Point defects in crystals that contain tellurium: defect formation energy, maximum shift of a host atom and outward shift of the neighbours

The table lists the defect formation energy, maximum shift of a host atom and outward shift of the neighbours of 16 point defects in crystals that contain tellurium. All values were calculated with MACE-MPA-0 in MACE.

| crystal | crystal structure | defect | defect formation energy (eV) | max. shift of a host atom (Å) | mean outward shift of neighbours (Å) |
|---|---|---|---|---|---|
| Sb4Te3Se3 | – | Sb vacancy (site 2 of 4), sheet, cell of 19 atoms | 1.307 | 2.42 | -0.45 |
| MgZnCdTe3 | P3m1 | Te vacancy (next to 1 Cd and 3 Zn), cell of 23 atoms | 2.619 | 1.47 | -0.02 |
| Zn3TeO6 | R3 | Te vacancy, cell of 39 atoms | 10.334 | 0.39 | 0.27 |
| Mg2ZnCdTe4 | P3m1 | Cd vacancy, cell of 31 atoms | 1.664 | 0.28 | -0.24 |
| Sc2GeTe3Se | – | Se vacancy, sheet, cell of 27 atoms | 1.717 | 0.28 | 0.28 |
| Cd6TeSe5 | Cm | Cd vacancy (site 6 of 6), cell of 23 atoms | 2.133 | 0.26 | -0.18 |
| WTe2 | – | W vacancy, sheet, cell of 35 atoms | 0.141 | 0.24 | -0.10 |
| IrTe2 | Pa-3 | Te-on-Ir antisite, cell of 24 atoms | 2.491 | 0.23 | 0.23 |
| Ag2Te | P2_1/c | Ag vacancy (8-fold site), cell of 23 atoms | -0.030 | 0.22 | -0.03 |
| WTeSe | – | W vacancy, sheet, cell of 35 atoms | 1.332 | 0.21 | -0.08 |
| Pb7TeSeS5 | R3m | S vacancy (site 3 of 5), cell of 41 atoms | 1.808 | 0.17 | 0.08 |
| ZnCdTe2 | P3m1 | Cd-on-Zn antisite, cell of 36 atoms | -0.068 | 0.14 | 0.14 |
| InTe | rock salt | In vacancy, cell of 31 atoms | 0.415 | 0.12 | 0.12 |
| SnBiSbTe4 | – | Bi-on-Sb antisite, sheet, cell of 28 atoms | -0.297 | 0.09 | 0.05 |
| BiSb3Te6 | – | Sb-on-Te antisite (site 3 of 6), sheet, cell of 20 atoms | 0.878 | 0.08 | -0.05 |
| FeTe | NiAs type | Fe vacancy, cell of 31 atoms | -0.357 | 0.05 | 0.02 |

For maximum shift of a host atom, the Sb vacancy in Sb4Te3Se3 stands at the top with 2.42 Å. The Fe vacancy in FeTe stands at the bottom with 0.05 Å. The defect formation energy largely follows the maximum shift of a host atom. Crystals with a larger maximum shift of a host atom mostly show a higher defect formation energy. An exception is the Sb vacancy in Sb4Te3Se3. Its maximum shift of a host atom of 2.42 Å is larger than the 0.23 Å of the Te-on-Ir antisite in IrTe2. Its defect formation energy of 1.307 eV is lower than the 2.491 eV of the Te-on-Ir antisite in IrTe2.

Only neutral defects are considered. The pure elements serve as the reservoirs for exchanged atoms.